# The mean nearest-neighbour distance and formation energy of crystals that contain ruthenium

This table collects calculated values of mean nearest-neighbour distance and formation energy for 14 crystals that contain ruthenium. The calculations used r2SCAN+rVV10 as implemented in VASP 6.6.1.

```
crystal           structure  mean nearest-neighbour distance (Å)  formation energy (eV/atom)
VRuSi          half-Heusler                               2.4584                     -0.2883
TaRuN                P4/nmm                               2.1373                     -0.7386
TiNbRu2             Heusler                               2.6990                     -0.5056
Ru4Si3Sn                 R3                               2.4372                     -0.4299
LaRu4Sb12              Im-3                               2.6733                     -0.4232
NbRuSi         half-Heusler                               2.5454                     -0.3650
RuSi2              fluorite                               2.4411                     -0.2307
CoNiRuSi6              P3m1                               2.3106                     -0.3703
HfTlIrRu              F-43m                               2.8020                     -0.3770
RuBiO3     cubic perovskite                               2.1356                     -0.9113
CeRu4Sb12              Im-3                               2.6633                     -0.3905
TiTaRu2              P4/mmm                               2.6740                     -0.6060
HfRu              CsCl type                               2.7869                     -0.9008
NbCo2Ru              P4/mmm                               2.6182                     -0.0086
```

No clear trend links the formation energy to the mean nearest-neighbour distance here. Among these crystals, HfTlIrRu reaches the largest mean nearest-neighbour distance. The crystal with the smallest mean nearest-neighbour distance is RuBiO3.